Calculated density, formation energy and volume per atom of crystals that contain strontium

Calculations with r2SCAN in VASP have given us the density, formation energy and volume per atom of 9 crystals that contain strontium, which are set out in the table below. The mean atomic mass depends only on the formula, so it is not an outcome of the calculations.

| crystal | structure | mean atomic mass (u) | density (g/cm³) | formation energy (eV/atom) | volume per atom (Å³) |
|---|---|---|---|---|---|
| Sr2NiWO6 | Fm-3m | 51.38 | 6.9 | -2.654 | 12.3 |
| SrLaCuO4 | Cmmm | 50.58 | 6.4 | -2.523 | 13.2 |
| Ba3SrNb2O9 | P-3m1 | 55.29 | 5.8 | -3.229 | 15.9 |
| BaSrZr2O6 | Amm2 | 50.34 | 5.7 | -3.625 | 14.6 |
| Sr2VInO6 | P4/mmm | 43.70 | 5.6 | -2.632 | 12.9 |
| Sr4Al3InSn4 | P3m1 | 85.09 | 4.8 | -0.550 | 29.5 |
| SrZnAl2As | P3m1 | 56.38 | 4.0 | -0.379 | 23.1 |
| BaSr3S6 | Imm2 | 59.26 | 3.7 | -1.873 | 26.4 |
| Sr2IBr2Cl | P3m1 | 82.90 | 2.9 | -2.279 | 46.9 |

The volume per atom ranges from 12.3 Å³ for Sr2NiWO6 up to 46.9 Å³ for Sr2IBr2Cl. Looking across the table, the volume per atom and the mean atomic mass mostly move together, so that a larger volume per atom usually comes with a higher mean atomic mass. This tendency does not hold everywhere. BaSrZr2O6 has a larger volume per atom than Sr2NiWO6 (14.6 Å³ against 12.3 Å³), yet its mean atomic mass of 50.34 u is lower than the 51.38 u of Sr2NiWO6.